# Crystals that contain iron: computed density of states near the Fermi level and net spin moment per atom

Using FLEUR MaX-R8.1 at the PBEsol level, we obtain the density of states near the Fermi level and net spin moment per atom of 10 crystals that contain iron, listed in the table. The mean atomic mass does not come from the calculations. It follows from the formula.

| crystal | structure | mean atomic mass (u) | DOS within 0.2 eV of the Fermi level (states/eV per atom) | net moment per atom (μB) |
|---|---|---|---|---|
| Ba2TaFeO6 | P4/mmm | 60.74 | 0.239 | 0.4 |
| Fe3Ge | Cu3Au type | 60.04 | 0.748 | 1.6 |
| Fe2PdPt | P3m1 | 103.30 | 1.015 | 1.6 |
| Fe2Ni | Cmme | 56.79 | 1.077 | 1.7 |
| FeOs2Sn | Heusler | 138.75 | 0.882 | 1.0 |
| FeNi3 | Cu3Au type | 57.98 | 0.728 | 1.2 |
| FeCo2 | C2/m | 57.90 | 1.004 | 1.9 |
| Fe3CoNi3 | Cm | 57.51 | 0.997 | 1.6 |
| FeCo3 | Cmmm | 58.16 | 1.051 | 1.8 |
| VFe4 | Fmmm | 54.86 | 0.842 | 1.5 |

Sorting by density of states near the Fermi level, we find that the net spin moment per atom mostly rises along with it. Fe2Ni departs from this tendency. Its density of states near the Fermi level is higher than that of FeCo2 (1.077 states/eV per atom against 1.004 states/eV per atom), but its net spin moment per atom is smaller (1.7 μB against 1.9 μB). Grouping the 3 crystals that contain cobalt gives a mean net spin moment per atom of 1.8 μB. Outside this group the mean is 1.3 μB.